A table of volume per atom and elastic constant C33 for crystals of space group P6_3/mmc

Collected here are the volume per atom and elastic constant C33 of 15 crystals of space group P6_3/mmc, as obtained from MACE-MPA-0 calculations in MACE.

| crystal | volume per atom (Å³) | C33 (GPa) |
|---|---|---|
| GaInO3 | 12.009 | 242.7 |
| Zn2AlInO5 | 11.872 | 269.4 |
| SrInSn | 31.289 | 43.5 |
| Hf2AlC | 16.575 | 275.3 |
| VCoGe | 12.371 | 219.5 |
| GdCdHg | 25.043 | 67.7 |
| LiGaC | 12.883 | 65.2 |
| Ru2P3 | 14.618 | 181.1 |
| VMo3N4 | 9.704 | 711.8 |
| V3AlC2 | 10.937 | 392.9 |
| LiSiPb | 21.705 | 71.0 |
| GaRu2 | 14.089 | 403.9 |
| HfMnSi | 15.415 | 161.5 |
| TiMo3N4 | 9.981 | 752.6 |
| ScInSe3 | 27.329 | 95.5 |

A tendency can be seen for the volume per atom to be smaller in crystals whose elastic constant C33 is higher. An exception to the tendency is found in Hf2AlC and LiGaC, where the elastic constant C33 is higher for Hf2AlC (275.3 GPa versus 65.2 GPa) while the volume per atom of Hf2AlC is larger (16.575 Å³ versus 12.883 Å³). Taken on their own, the 3 crystals that contain vanadium give a mean elastic constant C33 of 441.4 GPa, against 219.1 GPa for the rest. TiMo3N4 has the highest elastic constant C33 in the table, 752.6 GPa, and SrInSn the lowest elastic constant C33, 43.5 GPa.